## Table of minimum direct gaps for crystals of three elements

For 14 crystals of three elements, the minimum direct gaps were calculated with MS2, using GPAW, and are listed below. Structural relaxation was done in advance, with rev-vdW-DF2. The calculations do not determine the mean atomic mass, which the formula gives.

```json
[
  {"crystal": "Ge2As2Te5", "structure": "P-3m1", "mean atomic mass (u)": 103.68, "minimum direct gap (eV)": 0.41},
  {"crystal": "NiPS3", "structure": "C2/m", "mean atomic mass (u)": 37.17, "minimum direct gap (eV)": 1.88},
  {"crystal": "CdSn3O4", "structure": "P4mm", "mean atomic mass (u)": 66.57, "minimum direct gap (eV)": 1.26},
  {"crystal": "ZnSnO2", "structure": "P4mm", "mean atomic mass (u)": 54.02, "minimum direct gap (eV)": 1.88},
  {"crystal": "ZnGeO2", "structure": "P4/nmm", "mean atomic mass (u)": 42.50, "minimum direct gap (eV)": 2.12},
  {"crystal": "Sn2SeS3", "structure": "P3m1", "mean atomic mass (u)": 68.76, "minimum direct gap (eV)": 1.38},
  {"crystal": "WMoO6", "structure": "Amm2", "mean atomic mass (u)": 46.97, "minimum direct gap (eV)": 1.04},
  {"crystal": "In2PCl", "structure": "P-6m2", "mean atomic mass (u)": 74.02, "minimum direct gap (eV)": 0.71},
  {"crystal": "Zn4Te3Se", "structure": "P4mm", "mean atomic mass (u)": 90.41, "minimum direct gap (eV)": 0.64},
  {"crystal": "GeSnO2", "structure": "P4mm", "mean atomic mass (u)": 55.83, "minimum direct gap (eV)": 1.84},
  {"crystal": "ZnGeO2", "structure": "P4mm", "mean atomic mass (u)": 42.50, "minimum direct gap (eV)": 2.28},
  {"crystal": "MgSnS2", "structure": "P4mm", "mean atomic mass (u)": 51.78, "minimum direct gap (eV)": 1.37},
  {"crystal": "MoTeSe", "structure": "P3m1", "mean atomic mass (u)": 100.84, "minimum direct gap (eV)": 0.71},
  {"crystal": "Ga2PCl", "structure": "P-6m2", "mean atomic mass (u)": 51.47, "minimum direct gap (eV)": 1.00}
]
```

The minimum direct gap and the mean atomic mass tend to move in opposite directions: where the minimum direct gap is larger, the mean atomic mass is mostly lower. Compared with Ga2PCl, Sn2SeS3 has a larger minimum direct gap (1.38 eV against 1.00 eV) but a mean atomic mass that is higher (68.76 u against 51.47 u). This pair runs against the tendency. Averaged over the 3 crystals that contain tellurium, the minimum direct gap is 0.59 eV. For the remaining crystals it is 1.52 eV. The minimum direct gap is largest for ZnGeO2 (P4mm), at 2.28 eV, and smallest for Ge2As2Te5, at 0.41 eV.